Grüneisen parameter and linear thermal expansion coefficient at 300 K of crystals of space group P-4m2

This table covers 14 crystals of space group P-4m2. It shows Grüneisen parameter and linear thermal expansion coefficient at 300 K. Each value is a PET-OMAD-S result from UPET 0.3.1.

<table>
<tr><th>crystal</th><th>Grüneisen parameter at 300 K</th><th>linear thermal expansion at 300 K (×10⁻⁶/K)</th></tr>
<tr><td>Si3Ge</td><td>0.40</td><td>3</td></tr>
<tr><td>Y3GaN4</td><td>0.42</td><td>2</td></tr>
<tr><td>Al4AsP3</td><td>0.45</td><td>3</td></tr>
<tr><td>Zn2SeO</td><td>0.50</td><td>4</td></tr>
<tr><td>In4AsP3</td><td>0.58</td><td>5</td></tr>
<tr><td>Ga4AsP3</td><td>0.67</td><td>5</td></tr>
<tr><td>SiSnC2</td><td>0.74</td><td>3</td></tr>
<tr><td>SiGe2Pb</td><td>0.82</td><td>7</td></tr>
<tr><td>ZnBeTe2</td><td>0.97</td><td>9</td></tr>
<tr><td>Ge3C</td><td>1.18</td><td>8</td></tr>
<tr><td>Cu2IBr</td><td>1.22</td><td>13</td></tr>
<tr><td>Li2MgZnAs2</td><td>1.38</td><td>18</td></tr>
<tr><td>Ti2NiPtGe2</td><td>1.40</td><td>7</td></tr>
<tr><td>Nb2Fe2SbAs</td><td>1.59</td><td>7</td></tr>
</table>

Of all the crystals here, Li2MgZnAs2 has the largest linear thermal expansion coefficient at 300 K. Its value is 18 ×10⁻⁶/K. The smallest linear thermal expansion coefficient at 300 K is that of Y3GaN4, 2 ×10⁻⁶/K. Look at Grüneisen parameter and linear thermal expansion coefficient at 300 K side by side. A larger Grüneisen parameter usually comes with a larger linear thermal expansion coefficient at 300 K. Not every crystal fits. Ti2NiPtGe2 has a larger Grüneisen parameter than ZnBeTe2 (1.40 against 0.97), but a smaller linear thermal expansion coefficient at 300 K (7 ×10⁻⁶/K against 9 ×10⁻⁶/K). This is not the only exception. Nb2Fe2SbAs has a larger Grüneisen parameter than Cu2IBr, at 1.59 against 1.22. But the linear thermal expansion coefficient at 300 K of Nb2Fe2SbAs is smaller than that of Cu2IBr: 7 ×10⁻⁶/K compared with 13 ×10⁻⁶/K.